**Fermi velocity and density of states near the Fermi level computed for a set of crystals of three elements**

We report the Fermi velocity and density of states near the Fermi level of 14 crystals of three elements. All values were computed with PBEsol in VASP.

```
crystal     structure  mean Fermi velocity (×10⁵ m/s)  DOS within 0.2 eV of the Fermi level (states/eV per atom)
Sc2AuSn         F-43m                           1.387                                                      1.954
CoNiRu2          P3m1                           3.060                                                      1.205
NiCuPt           P3m1                           3.132                                                      1.183
Co2CuMo        P4/mmm                           2.584                                                      1.123
RuSiGe   half-Heusler                           4.812                                                      0.765
CaLaCd2       Heusler                           4.559                                                      0.713
Al2CoNi          P4mm                           3.262                                                      0.695
Cu2AgIr          C2/m                           3.978                                                      0.665
BeFeCo2        P4/mmm                           2.673                                                      0.608
ZrNbSi2          Pmmm                           5.162                                                      0.570
Cu2PSe           R-3m                           7.267                                                      0.525
ZnSiSb2        P4/mmm                          10.462                                                      0.454
TaWMo2        Heusler                           7.352                                                      0.454
Sn2SbI          P-6m2                           6.443                                                      0.175
```

Crystals with a higher Fermi velocity tend to have a lower density of states near the Fermi level. The trend is not strict. An exception appears for RuSiGe and BeFeCo2. Their Fermi velocities are 4.812 ×10⁵ m/s and 2.673 ×10⁵ m/s, so the Fermi velocity of RuSiGe is higher. Their densities of states near the Fermi level are 0.765 states/eV per atom and 0.608 states/eV per atom, so the density of states near the Fermi level of RuSiGe is higher. Sc2AuSn has the highest density of states near the Fermi level in the table, at 1.954 states/eV per atom. Sn2SbI has the lowest, at 0.175 states/eV per atom.